### Table of volume per atom, density and maximum zone-centre phonon frequency without LO shift for crystals that contain phosphorus

The table below lists the volume per atom, density and maximum zone-centre phonon frequency without LO shift of 17 crystals that contain phosphorus, as I calculated them with PET-MAD-S 1.6 in UPET 0.3.1.

| crystal | volume per atom (Å³) | density (g/cm³) | max. phonon at Γ, no LO shift (cm⁻¹) |
|---|---|---|---|
| Al3Ga3P2N4 (Cm) | 13.473 | 4.2 | 732.05 |
| LiGePO4 (I-4) | 13.544 | 3.1 | 965.11 |
| MoP (WC type) | 14.421 | 7.3 | 369.95 |
| OsP2 (Pnnm) | 14.705 | 9.5 | 543.56 |
| Mo2P2O (R-3m) | 18.111 | 4.9 | 624.98 |
| MgAuP (P4/nmm) | 18.145 | 7.7 | 364.16 |
| GaIn3P4 (Cmmm) | 19.884 | 5.6 | 303.72 |
| Y2GaBP4 (Pm) | 20.203 | 3.9 | 696.36 |
| Al3AsP2 (Pmm2) | 21.295 | 2.8 | 460.41 |
| Hg3P2 (Pn-3m) | 24.745 | 8.9 | 189.38 |
| AlIn2Sb2P (C2/m) | 25.916 | 5.7 | 453.62 |
| GaIn5As3P3 (Cm) | 26.112 | 5.1 | 330.21 |
| Hg3SbP (Pmm2) | 27.532 | 9.1 | 195.85 |
| Ca2PCl (P3m1) | 28.591 | 2.1 | 273.13 |
| Ba4P2ClF (C2/m) | 32.854 | 4.2 | 241.58 |
| RbBaInP2 (P-4m2) | 40.946 | 3.2 | 262.11 |
| Cs4SnPBr3 (P-6m2) | 50.714 | 3.4 | 336.15 |

As a rule, the maximum zone-centre phonon frequency without LO shift falls as the volume per atom rises in this table, though not in every case. The tendency does not hold for Cs4SnPBr3 and Hg3P2. The volume per atom of Cs4SnPBr3 is larger (50.714 Å³ against 24.745 Å³), but its maximum zone-centre phonon frequency without LO shift (336.15 cm⁻¹) is higher than that of Hg3P2 (189.38 cm⁻¹).